The table lists minimum direct gaps for 10 crystals of three elements, calculated with PBE+D3(BJ) in SIESTA. All geometries come from a prior relaxation with r2SCAN. Unlike the other columns, mean atomic mass follows directly from the formula.

| crystal | structure | minimum direct gap (eV) | mean atomic mass (u) |
|---|---|---|---|
| In3AsP2 | P3m1 | 0.307 | 80.22 |
| Zn2TeSe | P3m1 | 0.710 | 84.33 |
| Cd5Se4S | Imm2 | 0.754 | 91.00 |
| Al2InSb3 | Cm | 0.833 | 89.01 |
| Al4GaSb5 | Imm2 | 1.177 | 78.65 |
| Ga3InN4 | P6_3mc | 1.237 | 47.50 |
| AgGaS2 | I-42d | 1.313 | 60.43 |
| MgZnSe2 | P3m1 | 1.873 | 61.91 |
| Al2AsP | R3m | 2.277 | 39.96 |
| Li2GeO3 | Cmc2_1 | 3.969 | 22.42 |

The minimum direct gap and the mean atomic mass tend to move in opposite directions across the table. Counterexample: Cd5Se4S, minimum direct gap 0.754 eV, mean atomic mass 91.00 u, against In3AsP2, minimum direct gap 0.307 eV, mean atomic mass 80.22 u. The minimum direct gap is larger for Cd5Se4S, the mean atomic mass higher. The 3 crystals that contain indium have a mean minimum direct gap of 0.792 eV, the others one of 1.725 eV.